# Table of maximum zone-centre phonon frequency without LO shift and elastic constant C11 for crystals that contain niobium

I ran MACE-MPA-0 calculations in MACE for 9 crystals that contain niobium, and the table collects their maximum zone-centre phonon frequency without LO shift and elastic constant C11.

```
crystal             max. phonon at Γ, no LO shift (cm⁻¹)  C11 (GPa)
NbSi4C5 (R3m)                                        828      360.2
ZrNb5CN5 (P4mm)                                      615      456.6
TaNb5N6 (P-6)                                        582      443.7
BaNb2PbO6 (P4/mmm)                                   441      285.8
NbW4Si9Ge (I4mm)                                     406      452.4
TaNbIn2Fe4 (R-3m)                                    223      284.2
ScTi6Nb (P-6m2)                                      210      164.4
NbPdSe (P2_13)                                       198      102.6
NbIn7 (Im-3m)                                        133       42.4
```

The highest elastic constant C11 in the table belongs to ZrNb5CN5 (456.6 GPa), the lowest to NbIn7 (42.4 GPa). On the whole, maximum zone-centre phonon frequency without LO shift rises with elastic constant C11 in this table, with some exceptions. NbW4Si9Ge does not fit the trend. Compared with NbSi4C5, its elastic constant C11 is higher (452.4 GPa against 360.2 GPa), while its maximum zone-centre phonon frequency without LO shift is lower (406 cm⁻¹ against 828 cm⁻¹).